# Aluminium vacancies: calculated defect formation energy and density of states near the Fermi level

Calculations with PBE in Quantum ESPRESSO were carried out for 9 aluminium vacancies, and the resulting defect formation energy and density of states near the Fermi level are collected below.

```
crystal,crystal structure,defect,defect formation energy (eV),DOS within 0.4 eV of the Fermi level (states/eV per atom)
AlPtMo6,Pm-3,"Al vacancy, cell of 31 atoms",3.82,0.8
SrAl4,I4/mmm,"Al vacancy (4-fold site), cell of 24 atoms",0.75,0.3
Sr5Al9,R-3m,"Al vacancy (3-fold site), cell of 27 atoms",0.87,0.5
Ti2TaAl11Ni2,P4mm,"Al vacancy (site 7 of 7), cell of 31 atoms",0.37,0.4
Al5GaAs5P,P3m1,"Al vacancy (site 5 of 5), cell of 35 atoms",1.26,0.4
ZrAl3,I4/mmm,"Al vacancy (site 2 of 2), cell of 35 atoms",2.41,0.5
Ti2NbAl5,Pmm2,"Al vacancy (site 5 of 5), −3% biaxial strain in the (100) plane, cell of 31 atoms",2.18,0.6
Al5Cu3,Pmm2,"Al vacancy (site 2 of 4), cell of 31 atoms",0.22,0.3
TiAl5CoMo,P4/mmm,"Al vacancy (next to 8 Al and 4 Mo), cell of 31 atoms",1.87,0.8
```

The highest defect formation energy in the table is found for the Al vacancy in AlPtMo6 (3.82 eV), the lowest for the Al vacancy in Al5Cu3 (0.22 eV). A higher defect formation energy mostly goes with a higher density of states near the Fermi level. One departure from this is found for the Al vacancy in ZrAl3 compared with the Al vacancy in TiAl5CoMo. The defect formation energy is higher for the Al vacancy in ZrAl3 (2.41 eV against 1.87 eV), but the density of states near the Fermi level is lower (0.5 states/eV per atom against 0.8 states/eV per atom).

The defects are neutral, and their energies are given for atoms exchanged with the pure elements.